## Computed longitudinal speed of sound, elastic constant C44 and maximum zone-centre phonon frequency without LO shift of selected crystals of two elements

For 6 crystals of two elements, the longitudinal speed of sound, elastic constant C44 and maximum zone-centre phonon frequency without LO shift were calculated with rVV10, using the unnamed plane-wave code, and are summarised in the table.

| crystal | structure | longitudinal speed of sound (km/s) | C44 (GPa) | max. phonon at Γ, no LO shift (cm⁻¹) |
|---|---|---|---|---|
| ZrN | rock salt | 7.8 | 112.88 | 465.52 |
| ThN | rock salt | 5.0 | 74.98 | 346.31 |
| ThC | rock salt | 4.7 | 78.45 | 167.06 |
| PdTe2 | Pa-3 | 3.6 | 22.36 | 146.16 |
| MnAu | CsCl type | 3.5 | 60.27 | 162.05 |
| MgAu | CsCl type | 3.5 | 45.07 | 184.71 |

A higher longitudinal speed of sound mostly goes with a higher elastic constant C44. An exception is seen for PdTe2 and MnAu: PdTe2 has the higher longitudinal speed of sound of the two (3.6 km/s against 3.5 km/s), yet its elastic constant C44 is lower (22.36 GPa against 60.27 GPa).